Calculated values, rVV10 in the unnamed plane-wave code: minimum direct gap, mean nearest-neighbour distance and density for 17 crystals that contain selenium, one row per crystal. The mean atomic mass is fixed by the formula, so it is not part of the calculated results.

| crystal | structure | mean atomic mass (u) | minimum direct gap (eV) | mean nearest-neighbour distance (Å) | density (g/cm³) |
|---|---|---|---|---|---|
| H4SeCN2 | P2_1/c | 15.38 | 3.33 | 1.1736 | 2.010 |
| MgPSe3 | R-3 | 58.44 | 1.92 | 2.3458 | 3.974 |
| SiSe2 | C222_1 | 62.01 | 1.71 | 2.3203 | 3.591 |
| SeC | P2_13 | 45.49 | 1.59 | 1.7064 | 2.913 |
| MgPbSe2 | P3m1 | 97.36 | 1.42 | 2.6901 | 4.934 |
| Hf3Se2S4 | P-3m1 | 91.29 | 1.32 | 2.5993 | 6.394 |
| MoSeS | Pnma | 68.99 | 1.25 | 2.4777 | 5.707 |
| ZrHf2Se4S2 | Cm | 92.02 | 1.24 | 2.6288 | 6.130 |
| Mo5Te2Se8 | Cm | 91.11 | 1.22 | 2.5909 | 6.738 |
| AlIn3Se4 | P1 | 85.92 | 1.18 | 2.5964 | 5.203 |
| GeSe2 | I-42d | 76.86 | 1.18 | 2.4247 | 4.620 |
| W3Te5Se | Cm | 140.94 | 0.94 | 2.6841 | 9.020 |
| Ge7SnSe8 | Cm | 78.68 | 0.88 | 2.6249 | 5.118 |
| W2Mo2Te5Se2S | Cm | 115.63 | 0.86 | 2.6228 | 7.913 |
| Bi2Se3 | Pnma | 130.97 | 0.85 | 2.8435 | 7.345 |
| W4Te7Se | Pm | 142.29 | 0.78 | 2.7203 | 9.088 |
| ZrSe2 | P4_2/nmc | 83.06 | 0.52 | 2.7087 | 5.548 |

I get the smallest minimum direct gap for ZrSe2 (0.52 eV) and the largest minimum direct gap for H4SeCN2 (3.33 eV). As a rough rule, a larger mean nearest-neighbour distance comes with a smaller minimum direct gap in these crystals. I note MgPbSe2 as an exception. Against AlIn3Se4, it has the larger mean nearest-neighbour distance (2.6901 Å against 2.5964 Å), while its minimum direct gap is larger (1.42 eV against 1.18 eV). Whether every crystal here can be made is not something these calculations show. Some are only on paper.